# Properties of films that contain nitrogen: mean nearest-neighbour distance and surface energy

For each of 8 films that contain nitrogen, the table records the mean nearest-neighbour distance and surface energy as calculated with PET-MAD-S 1.6 in UPET.

```
crystal,crystal structure,film,mean nearest-neighbour distance (Å),surface energy (J/m²)
Ti5C2N3(100),C2/m,17.5 Å,2.064,4.35
Zr2Hf2C3N(11-20),R-3m,8.2 Å,2.213,3.53
TaNbN(100),P4/nmm,6.2 Å,2.114,2.87
NbVN2(11-20),P3m1,9.3 Å,1.904,1.63
ScAlN2(11-20),P-6m2,3.5 Å,1.941,1.51
HfN(001),rock salt,6.8 Å,2.208,1.45
TiN(001),rock salt,8.4 Å,2.045,1.30
Y2Sc3N5(010),Immm,9.3 Å,2.231,1.20
```

The mean nearest-neighbour distance and the surface energy show no clear relation in this table.